**The maximum shift of a host atom and defect formation energy of point defects in crystals that contain yttrium**

The table summarizes PET-MAD-S 1.6 results from UPET 0.3.1 for the maximum shift of a host atom and defect formation energy of 12 point defects in crystals that contain yttrium.

| crystal | crystal structure | defect | max. shift of a host atom (Å) | defect formation energy (eV) |
|---|---|---|---|---|
| LiYS2 | R-3m | Li vacancy, cell of 27 atoms | 0.09 | 3.40 |
| YSc5N6 | P2/m | N vacancy (site 3 of 4), cell of 23 atoms | 0.12 | 4.39 |
| Y3Au4 | R-3 | N interstitial, cell of 29 atoms | 0.32 | −0.49 |
| YSe | rock salt | Y interstitial, cell of 33 atoms | 1.02 | 9.92 |
| YIr2Si2 | I4/mmm | N interstitial, cell of 26 atoms | 0.44 | −0.24 |
| LaYSi | I4/mmm | Si interstitial, cell of 31 atoms | 1.79 | 0.08 |
| YAuPb | half-Heusler | Au-on-Y antisite, cell of 24 atoms | 0.06 | 3.65 |
| Y3ScCu4 | Im-3m | Y vacancy, cell of 31 atoms | 0.26 | 2.29 |
| YGa2 | P6/mmm | Y vacancy, cell of 23 atoms | 0.02 | 1.16 |
| Ca2Y2As2C | P-6m2 | H interstitial, cell of 29 atoms | 0.25 | −0.92 |
| YSc2AlN4 | P2/m | Al vacancy, cell of 31 atoms | 0.25 | 6.29 |
| LaY3Al8 | P-4m2 | La-on-Y antisite (next to 12 Al, 2 La and 2 Y), cell of 24 atoms | 0.04 | 0.22 |

No obvious connection between the maximum shift of a host atom and the defect formation energy emerges from these values. The defect formation energy spans from −0.92 eV for the H interstitial in Ca2Y2As2C up to 9.92 eV for the Y interstitial in YSe. The defects are neutral, and their energies refer to atoms exchanged with the pure elements.